Mean nearest-neighbour distance and density across crystals that contain lithium

The table below lists mean nearest-neighbour distance and density for 14 crystals that contain lithium. These are calculated values, obtained with PET-OMAD-S using UPET 0.3.1. The mean atomic mass is listed for reference. It is fixed by the formula rather than computed.

| crystal | mean nearest-neighbour distance (Å) | mean atomic mass (u) | density (g/cm³) |
|---|---|---|---|
| LiH2N (I-4) | 1.2915 | 6 | 1.238 |
| LiO (Pnma) | 1.7503 | 11 | 2.350 |
| LiAlO2 (P6_3/mmc) | 1.7970 | 16 | 2.799 |
| LiSi2N3 (Cmc2_1) | 1.7738 | 18 | 2.986 |
| LiMg3 (Fm-3m) | 3.0223 | 20 | 1.560 |
| LiMg14SbO16 (P4/mmm) | 2.0647 | 23 | 3.823 |
| Li2MoO4 (spinel) | 1.8746 | 25 | 3.906 |
| Li2Sn2C3 (R3m) | 2.1535 | 41 | 4.916 |
| Li2TaO2 (P-3m1) | 1.9007 | 45 | 8.494 |
| Li2AgGe (R-3m) | 2.6123 | 49 | 5.443 |
| LiAgS (Cmcm) | 2.3991 | 49 | 4.561 |
| LiZnSb (P4/nmm) | 2.7560 | 65 | 5.307 |
| KLiTe2 (P6_3/mmc) | 3.0170 | 75 | 3.692 |
| K3LiI4 (Pm-3m) | 3.4075 | 79 | 3.315 |

Of all the entries, K3LiI4 comes out with the largest mean nearest-neighbour distance (3.4075 Å) and LiH2N with the smallest (1.2915 Å). Crystals with a larger mean nearest-neighbour distance tend to have a higher mean atomic mass as well, though this is a tendency rather than a strict rule.

The trend does not hold everywhere. LiMg3 has a larger mean nearest-neighbour distance than Li2TaO2 (3.0223 Å vs. 1.9007 Å), and still its mean atomic mass (20 u) is lower than that of Li2TaO2 (45 u). The mean nearest-neighbour distance is almost identical for LiMg3 (3.0223 Å) and KLiTe2 (3.0170 Å), while the mean atomic mass is quite different: 20 u against 75 u.